## Crystals of space group I4/mmm and their calculated minimum direct gaps

We used SIESTA with PBE to calculate the minimum direct gaps of 13 crystals of space group I4/mmm, and the table summarizes what came out. The column of mean atomic masses is derived from the formulas, not from the calculations.

| crystal | minimum direct gap (eV) | mean atomic mass (u) |
|---|---|---|
| Li2PdH4 | 2.041 | 18 |
| Sr3Zr2O7 | 3.360 | 46 |
| CaO2 | 2.726 | 24 |
| Ba2Hf2SO5 | 2.107 | 74 |
| BaAg2S2 | 0.950 | 83 |
| La2MgO4 | 2.666 | 52 |
| Li2NiH4 | 0.697 | 11 |
| Na3ScBr4F2 | 3.600 | 47 |
| K2La2Hf3O10 | 3.490 | 62 |
| Li2PtH4 | 2.201 | 30 |
| Ba2HfO4 | 3.652 | 74 |
| CsAuBr3 | 0.740 | 114 |
| Y2ScAlN4 | 0.430 | 38 |

The largest minimum direct gap in the table belongs to Ba2HfO4, at 3.652 eV, while Y2ScAlN4 has the smallest, at 0.430 eV. Sorting the crystals by mean atomic mass gives no clear ordering of the minimum direct gap. The mean minimum direct gap is 3.000 eV among the 6 crystals that contain oxygen and 1.523 eV among those that do not. Along Li2NiH4 0.697 eV, Li2PdH4 2.041 eV, Li2PtH4 2.201 eV, with only one element changing down its group, the minimum direct gap goes up each time.